**Computed density and lattice parameter a of crystals of space group P4/nmm that contain tellurium**

Listed here are 11 crystals of space group P4/nmm that contain tellurium, each with its density and lattice parameter a as calculated in GPAW at the PBE+D3(BJ) level.

| crystal | density (g/cm³) | a (Å) |
|---|---|---|
| GaAuTe2 | 9.114 | 4.073 |
| BaCuTeF | 6.391 | 4.395 |
| BaLiTeF | 4.996 | 4.479 |
| FeTe | 7.472 | 3.609 |
| ZrSnTe | 7.927 | 4.040 |
| Fe2TeSe | 6.991 | 3.559 |
| Bi2Te | 10.114 | 3.895 |
| Bi2Te2O | 8.268 | 4.193 |
| ZrSiTe | 6.641 | 3.688 |
| ZrGeTe | 7.688 | 3.839 |
| BaAuTeF | 8.325 | 4.567 |

Looking at the lattice parameter a, the values span from 3.559 Å for Fe2TeSe to 4.567 Å for BaAuTeF. In this table the lattice parameter a and the density show no clear relation to each other. The series ZrSiTe 3.688 Å, ZrGeTe 3.839 Å, ZrSnTe 4.040 Å replaces one element by the next heavier one in its group, and the lattice parameter a increases each time. Calculations of this kind do not tell us whether all of these crystals can actually be made, and some of them exist only on paper.